**Results for crystals that contain tin: formation energy and mean nearest-neighbour distance**

The table lists 16 crystals that contain tin with their formation energy and mean nearest-neighbour distance. All values were calculated with SevenNet-l3i5 in SevenNet.

```
crystal	formation energy (eV/atom)	mean nearest-neighbour distance (Å)
GeSn3O8 (P2/m)	-1.6007	2.01
Ge2SnO6 (C2/c)	-1.5879	1.79
Mg2Ge3Sn3O8 (Pm)	-1.4542	2.05
MgZnSn2O4 (P3m1)	-1.4241	2.08
SnPbO3 (cubic perovskite)	-1.3482	2.23
Cd2SnO4 (Imma)	-1.3232	2.15
CdSnO3 (Cm)	-1.3099	2.11
Sn3PbS4 (Pm-3m)	-0.4390	2.94
Sn2Pb2TeSe2S (P4/mmm)	-0.4261	3.00
AgPd2Sn (Heusler)	-0.4032	2.82
Zr3Hf3AlSn (R-3)	-0.2816	2.83
MgRuSn4 (I4/mcm)	-0.2027	2.86
Ge2SnTe3 (I4/mmm)	-0.1315	3.02
Ta3Sn (Pm-3n)	-0.0386	2.74
Si3Ge3Sn2 (Pm)	0.0770	2.47
Mn2Sn (P6_3/mmc)	0.1244	2.65
```

The formation energy and the mean nearest-neighbour distance tend to rise together. A higher formation energy usually comes with a larger mean nearest-neighbour distance. Compare Si3Ge3Sn2 with Sn3PbS4. The formation energy is 0.0770 eV/atom for Si3Ge3Sn2 and -0.4390 eV/atom for Sn3PbS4. The mean nearest-neighbour distance is 2.47 Å for Si3Ge3Sn2 and 2.94 Å for Sn3PbS4, so it is smaller for the crystal with the higher formation energy. Of the crystals in the table, 7 contain oxygen. They average -1.4355 eV/atom in formation energy. The remaining crystals average -0.1913 eV/atom. The formation energy is highest for Mn2Sn (0.1244 eV/atom) and lowest for GeSn3O8 (-1.6007 eV/atom).